Here are the densities of 16 crystals of three elements, as obtained from r2SCAN+D3(BJ) calculations with VASP. The mean atomic mass follows from the formula alone and was not computed.

```
crystal                    mean atomic mass (u)  density (g/cm³)
ZrHfS4 (P-3m1)                             66.3             4.91
CsCdF3 (cubic perovskite)                  60.5             5.61
GaCuCl4 (P2/m)                             45.8             3.67
As2SeS2 (I4_1md)                           58.6             3.38
TiReS4 (P-3m1)                             60.4             5.42
ZnC2S4 (P2_1/c)                            31.1             2.80
PtTeS (R3m)                               118.2             9.07
TaPt2S6 (C2/m)                             84.8             7.26
Hg6PbS7 (R3m)                             116.8             7.21
BiSb3Se6 (R3m)                            104.8             6.34
Ta3NbS8 (Imm2)                             74.4             6.42
ZrSeS (P3m1)                               67.4             4.59
SrSnO3 (cubic perovskite)                  50.9             6.35
ScTaS6 (Pm)                                52.3             4.47
ScB5N6 (P3m1)                              15.3             2.42
BaPb3O4 (Pm)                              102.9             8.85
```

The density ranges from 2.42 g/cm³ for ScB5N6 up to 9.07 g/cm³ for PtTeS. There is a tendency for the density to be higher where the mean atomic mass is higher. ZrSeS and SrSnO3 go against this: the mean atomic mass of ZrSeS is higher (67.4 u against 50.9 u), yet its density is lower (4.59 g/cm³ against 6.35 g/cm³). ZrSeS is less dense than SrSnO3 even though its atoms are heavier. The reason is the volume per atom: 24.385 Å³ for ZrSeS against 13.311 Å³ for SrSnO3. Density is mean atomic mass divided by volume per atom, so the extra volume more than cancels the extra mass.